**Crystals of three elements: minimum direct gaps**

For this exercise, 8 crystals of three elements were calculated with PBE in CP2K, and the table gives their minimum direct gaps. The crystal structures used here had been relaxed beforehand with PBEsol. Unlike the other columns, the mean atomic mass comes straight from the formula and not from the calculations.

\begin{tabular}{lrrr}
\hline
crystal & structure & minimum direct gap (eV) & mean atomic mass (u) \\
\hline
AlB2Sb3 & I-4m2 & 0.32 & 69 \\
ZrHfSe4 & P2\_1/m & 0.58 & 98 \\
Zr3HfS8 & P-4m2 & 0.83 & 59 \\
BiVO4 & P4/nbm & 1.33 & 54 \\
Sn2CO6 & C222 & 1.90 & 38 \\
Al2InN3 & Cmc2\_1 & 2.32 & 35 \\
Ca6TiO8 & Fm-3m & 3.50 & 28 \\
Al7InN8 & P4/mmm & 3.61 & 26 \\
\hline
\end{tabular}

If we order the crystals by mean atomic mass, the minimum direct gap mostly falls along the list. A case that runs against it is ZrHfSe4, whose mean atomic mass of 98 u exceeds the 69 u of AlB2Sb3, while its minimum direct gap of 0.58 eV is larger than the value for AlB2Sb3, 0.32 eV.